# Results for crystals of space group P-43m that contain gold: density and mean nearest-neighbour distance

This page gives calculated density and mean nearest-neighbour distance for 6 crystals of space group P-43m that contain gold. The calculations were done in UPET at the PET-MAD-S 1.6 level.

| crystal | density (g/cm³) | mean nearest-neighbour distance (Å) |
|---|---|---|
| Mg4CuAu3Sn4 | 7.845 | 2.715 |
| Au4NF | 12.174 | 2.022 |
| Au4PF | 10.331 | 2.217 |
| Au4AsF | 10.193 | 2.227 |
| Mg4Cu3AuSn4 | 6.524 | 2.687 |
| YScGaAu | 7.878 | 3.005 |

- The mean nearest-neighbour distance ranges from 2.022 Å for Au4NF up to 3.005 Å for YScGaAu.
- There is a rough trend that the mean nearest-neighbour distance is smaller where the density is higher.
- YScGaAu and Mg4Cu3AuSn4 do not follow this. The density of YScGaAu is higher (7.878 g/cm³ versus 6.524 g/cm³), but its mean nearest-neighbour distance of 3.005 Å is larger than the 2.687 Å of Mg4Cu3AuSn4.
- In the series Au4NF 2.022 Å, Au4PF 2.217 Å, Au4AsF 2.227 Å, only one element changes, moving down a group, and the mean nearest-neighbour distance goes up every time.

Not every crystal in this list is necessarily one that can be made, since calculations of this kind don't show that, and some exist only on paper.